### Carbon-doped crystals: substitution energy, change in volume per atom and distance to the site's neighbours

We start with a table of 9 carbon-doped crystals. Its columns show the substitution energy, change in volume per atom and distance to the site's neighbours, each calculated with SevenNet 0.13.0 at the SevenNet-l3i5 level.

```
crystal     crystal structure                                                            defect  substitution energy (eV)  change in volume (%)  mean distance to neighbours (Å)
BN                zinc blende                                         C-doped, cell of 54 atoms                       3.2                 0.869                            1.571
Ga5InN6                    Cm                                         C-doped, cell of 36 atoms                       2.6                 0.307                            2.005
AlGa2In3N6                 Cm                                         C-doped, cell of 36 atoms                       2.6                 0.453                            2.011
TiN                 rock salt                                         C-doped, cell of 32 atoms                       1.7                 0.521                            2.131
HfTi4N5                  R-3m                                         C-doped, cell of 40 atoms                       1.4                 0.282                            2.140
TaNbN2                   Pmm2                                         C-doped, cell of 32 atoms                       1.8                 0.172                            2.239
ZrHfN2                 P4/mmm  C-doped, +1% biaxial strain in the (001) plane, cell of 32 atoms                       1.4                 0.214                            2.269
YSc2N3                  P-3m1                                         C-doped, cell of 36 atoms                       3.1                 0.625                            2.314
Hf3N4                   I-43d                                         C-doped, cell of 28 atoms                       2.9                 0.595                            2.423
```

Broadly speaking, where the substitution energy is higher, the change in volume per atom is larger as well. Compared with C-doped TiN, C-doped Ga5InN6 has the higher substitution energy (2.6 eV against 1.7 eV), yet its change in volume per atom of 0.307 % is smaller than the 0.521 % of C-doped TiN. Comparing C-doped TaNbN2 with C-doped HfTi4N5 gives another counter-example. Of the two, C-doped TaNbN2 has the higher substitution energy, 1.8 eV rather than 1.4 eV, and yet the change in volume per atom of C-doped TaNbN2, 0.172 %, is smaller than the 0.282 % found for C-doped HfTi4N5. Of the crystals in the table, C-doped BN has the largest change in volume per atom, at 0.869 %, and C-doped TaNbN2 has the smallest, at 0.172 %. We treat the defects as neutral, and the energies assume that atoms are exchanged with the pure elements.